Computed band gaps for crystals that contain magnesium

The following table presents calculated values of the band gaps for 7 crystals that contain magnesium. The calculations were performed in GPAW with PBE. Structural relaxation had been carried out beforehand with PBEsol, and the resulting structures were used without further change. The mean atomic mass requires no calculation. It is obtained from the formula of each crystal.

```
crystal	structure	mean atomic mass (u)	band gap (eV)
Y2MgSe4	spinel	74	1.3
MgSnO2	P2_1/m	44	1.8
MgHg2Te3	I-4m2	135	0.3
Mg2Zn4Te3S3	P3m1	66	0.7
MgNb2O6	P4_2/mnm	34	2.3
MgZn2S3	Imm2	42	2.6
MgSiSb2	Pna2_1	74	0.8
```

In most cases, a larger band gap is accompanied by a lower mean atomic mass. The tendency does not hold for Y2MgSe4 and Mg2Zn4Te3S3. The band gap is 1.3 eV for Y2MgSe4 and 0.7 eV for Mg2Zn4Te3S3, but the mean atomic mass of Y2MgSe4, 74 u, is higher than the 66 u of Mg2Zn4Te3S3. Of the crystals in the table, MgZn2S3 has the largest band gap (2.6 eV) and MgHg2Te3 the smallest (0.3 eV).

It is generally the case that PBE yields band gaps smaller than those obtained by measurement.